**Data: ionisation energy and band gap of sheets that contain iodine**

8 sheets that contain iodine, ionisation energy and band gap. All values calculated with LDA in GPAW 26.7.0. The calculations use structures relaxed earlier with rev-vdW-DF2.

| crystal | form | ionisation energy (eV) | band gap (eV) |
|---|---|---|---|
| LiAgReI6 | single layer | 5.798 | 0.2 |
| Na2ReI6 | 2 layers | 5.972 | 0.5 |
| TlAuI4 | single layer | 5.905 | 0.6 |
| MnI2 | single layer | 5.501 | 0.8 |
| Ge2IN | 2 layers | 5.314 | 0.8 |
| BiIO | 2 layers | 6.504 | 1.4 |
| TlI | 3 layers | 5.254 | 2.1 |
| PbI2 | 2 layers | 6.159 | 2.3 |

The ionisation energy of BiIO, 6.504 eV, is the highest in the table. That of TlI, 5.254 eV, is the lowest. Sorting by band gap gives no clear pattern in ionisation energy.